Here we look at 9 films that contain zirconium. Their minimum direct gap and ionisation energy were calculated with LDA, using VASP, and are collected in the table. The crystal structures used here had been relaxed beforehand with PBEsol.

```
crystal,crystal structure,film,minimum direct gap (eV),ionisation energy (eV)
ZrInAgTe3(010),P2_1/m,8.2 Å,0.75,5.20
ZrSiC2(11-20),R3m,6.6 Å,0.86,3.91
ZrSeO(001),P2_13,11.6 Å,1.51,4.74
Ba2ZrO4(001),I4/mmm,20.2 Å,3.08,4.15
ZrTiO4(100),C2/m,6.1 Å,3.58,7.94
ZrHfO4(010),Pc,15.7 Å,3.62,7.61
ZrO2(101),P4_2/nmc,11.8 Å,3.71,7.13
BaCaZr2O6(100),Imm2,11.7 Å,3.88,5.81
ZrSiO4(001),I4_1/a,7.8 Å,4.20,7.75
```

On the whole, a higher ionisation energy goes with a larger minimum direct gap in this table. Check ZrTiO4(100) and BaCaZr2O6(100) for yourself. ZrTiO4(100) has the higher ionisation energy (7.94 eV, against 5.81 eV for BaCaZr2O6(100)), yet its minimum direct gap (3.58 eV) is smaller than that of BaCaZr2O6(100) (3.88 eV). The ionisation energy ranges from 3.91 eV for ZrSiC2(11-20) up to 7.94 eV for ZrTiO4(100).